Calculated formation energy and mean nearest-neighbour distance for crystals that contain antimony

For 8 crystals that contain antimony I computed the formation energy and mean nearest-neighbour distance using r2SCAN as implemented in VASP. The values are collected below. Keep in mind that calculations of this kind do not establish that the crystals can be made. Some exist only on paper.

| crystal | formation energy (eV/atom) | mean nearest-neighbour distance (Å) |
|---|---|---|
| Sb2As2Te3Se3 (Pm) | 0.050 | 2.678 |
| GaB2Sb3 (Imm2) | 0.236 | 2.341 |
| In2CdGeSb4 (I-42m) | -0.125 | 2.730 |
| AlGa6Sb4N3 (R3m) | 0.104 | 2.227 |
| BiSb7 (R3m) | 0.003 | 2.933 |
| Al2In4Sb5As (P3m1) | -0.233 | 2.723 |
| GeSnSb2Te5 (Cm) | -0.097 | 2.879 |
| Ba4BiSb (I4mm) | -1.040 | 3.593 |

Of all entries, GaB2Sb3 comes out with the highest formation energy (0.236 eV/atom), while Ba4BiSb has the lowest (-1.040 eV/atom). I see the formation energy and the mean nearest-neighbour distance moving in opposite directions in most cases: a crystal with a higher formation energy usually has a smaller mean nearest-neighbour distance. BiSb7 does not fit this: its formation energy is higher than that of Al2In4Sb5As (0.003 eV/atom against -0.233 eV/atom), yet its mean nearest-neighbour distance is larger (2.933 Å against 2.723 Å).